### Results for crystals that contain gallium: volume per atom and density

Listed below are 9 crystals that contain gallium with their volume per atom and density, as obtained from PBE calculations in VASP. Unlike the other columns, the mean atomic mass is determined by the composition alone and does not come from the calculations.

```
crystal   structure  volume per atom (Å³)  density (g/cm³)  mean atomic mass (u)
GaAgI3          R3m                 38.64              4.8                   112
GaIn5As6      P-4m2                 28.75              5.3                    91
GaIn2N       P4/mmm                 18.09              7.2                    78
GaSe4      P4_2/mcm                 29.22              4.4                    77
GaAs2         P-3m1                 24.74              4.9                    73
Ga3As2P        P3m1                 22.77              4.7                    65
Ga4As3N       Pm-3m                 17.47              6.2                    65
Ga2SnO4      spinel                 12.92              5.9                    46
GaAlN2         Pmmn                  9.09              5.7                    31
```

For most crystals in the table, a larger volume per atom is accompanied by a lower density. One deviation is found for GaIn2N and GaAlN2. The volume per atom is 18.09 Å³ for GaIn2N and 9.09 Å³ for GaAlN2, while the density is 7.2 g/cm³ and 5.7 g/cm³, so the density of GaIn2N is higher despite its larger volume per atom.

The higher density of GaIn2N compared with GaAlN2 is explained by its mean atomic mass, 78 u against 31 u, which outweighs its larger volume per atom. A mean density of 6.4 g/cm³ is obtained for the 3 crystals that contain nitrogen, compared with 5.0 g/cm³ for the others. Of all entries, GaIn2N has the highest density, at 7.2 g/cm³, and GaSe4 the lowest, at 4.4 g/cm³. PBE usually gives volumes slightly larger than measured, and so densities slightly too low.